### Films with (010) faces compared by electron affinity, band gap, ionisation energy and mean nearest-neighbour distance

I ran PBEsol calculations in VASP for 6 films with (010) faces, and the table collects the resulting electron affinity, band gap, ionisation energy and mean nearest-neighbour distance.

| crystal | crystal structure | film | electron affinity (eV) | band gap (eV) | ionisation energy (eV) | mean nearest-neighbour distance (Å) |
|---|---|---|---|---|---|---|
| LiLa2TaO6(010) | P2_1/c | 11.5 Å | 2.138 | 3.5 | 5.628 | 2.034 |
| SnS(010) | Pnma | 4.0 Å | 3.966 | 1.2 | 5.165 | 2.553 |
| SnSiO4(010) | P2_12_12 | 7.4 Å | 5.391 | 1.7 | 7.076 | 1.752 |
| ScAlIn2N4(010) | – | 9 Å, Al at the surface | 4.000 | 0.8 | 4.801 | 2.163 |
| ZrO2(010) | Pnma | 3.4 Å | 2.887 | 4.3 | 7.214 | 1.955 |
| TaInO4(010) | P2/c | 17.4 Å | 3.899 | 3.1 | 7.040 | 1.958 |

As a rule of thumb, the band gap and the electron affinity pull in opposite directions here: where the band gap is larger, the electron affinity tends to be smaller. The tendency does not hold for SnSiO4(010) compared with SnS(010). Although the band gap of SnSiO4(010) is larger (1.7 eV against 1.2 eV), its electron affinity, 5.391 eV, is larger than the 3.966 eV of SnS(010). The electron affinities range from 2.138 eV for LiLa2TaO6(010) up to 5.391 eV for SnSiO4(010).